# Computed maximum atomic spin moment and density of states near the Fermi level of point defects in crystals that contain iron

For 10 point defects in crystals that contain iron, the table gives the maximum atomic spin moment and density of states near the Fermi level calculated with WC in Quantum ESPRESSO 7.5. The crystal structures had been relaxed with PBEsol before these calculations.

```
crystal    crystal structure                                           defect  max. spin moment of an atom (μB)  DOS within 0.4 eV of the Fermi level (states/eV per atom)
Fe6CoPt               P4/mmm                                         16.7% Mn                             2.688                                                       0.93
Fe3Co2Ni7               Pmm2                                         14.3% Pt                             2.904                                                       0.82
FePd3             Cu3Au type                                           25% Ni                             3.291                                                       1.10
Fe7Co                  Im-3m                     Co vacancy, cell of 31 atoms                             2.431                                                       0.85
Fe3Co                 P4/mmm                                           25% Mn                             2.441                                                       0.84
FeNi3                 P4/mmm  25% Ga, +2.4% biaxial strain in the (001) plane                             2.840                                                       0.81
Fe2Ni3Pt3               P4mm                                         16.7% Au                             3.088                                                       0.94
FeCo2Ni               P4/mmm                                           25% Al                             2.557                                                       1.00
Fe2CoPt                P-6m2                                           25% Al                             2.599                                                       1.12
Fe3CoNi8                Pmmm                                         12.5% Al                             2.844                                                       0.90
```

Density of states near the Fermi level shows no clear dependence on maximum atomic spin moment here.